# Table of band gaps for crystals of space group C2/c

This exercise uses calculated data for 11 crystals of space group C2/c. The table gives band gaps, obtained with PBE in CP2K. The crystal structures were relaxed beforehand with PBEsol. One column is not a calculated result. The mean atomic mass follows from the formula of each crystal.

| crystal | mean atomic mass (u) | band gap (eV) |
|---|---|---|
| Rb2KF3 | 44.50 | 5.9 |
| MgH2SO5 | 15.38 | 5.7 |
| Zr3HfO8 | 48.35 | 4.2 |
| Zn2Te3O8 | 49.35 | 3.2 |
| SrTe2C2N2 | 56.41 | 2.2 |
| Pb2TeO5 | 77.75 | 1.9 |
| CsReN2F2 | 64.19 | 1.2 |
| Pb2TeS5 | 87.79 | 0.5 |
| Pb2TeSe5 | 117.11 | 0.2 |
| HfTi2N3 | 52.71 | 0.0 |
| BaN2 | 55.11 | 0.0 |

Look at Pb2TeO5 1.9 eV, Pb2TeS5 0.5 eV, Pb2TeSe5 0.2 eV. The crystals differ only in one element, which descends its group. The band gap decreases throughout. A tendency appears when we sort by the mean atomic mass. As the mean atomic mass becomes higher, the band gap mostly becomes smaller.

An example against the trend is Pb2TeO5 compared with HfTi2N3. With 77.75 u against 52.71 u, Pb2TeO5 has the higher mean atomic mass. Its band gap, however, is larger: 1.9 eV against 0.0 eV. The mean band gap depends on the group. It is 3.8 eV for the 4 crystals that contain oxygen. It is 1.4 eV for those that do not.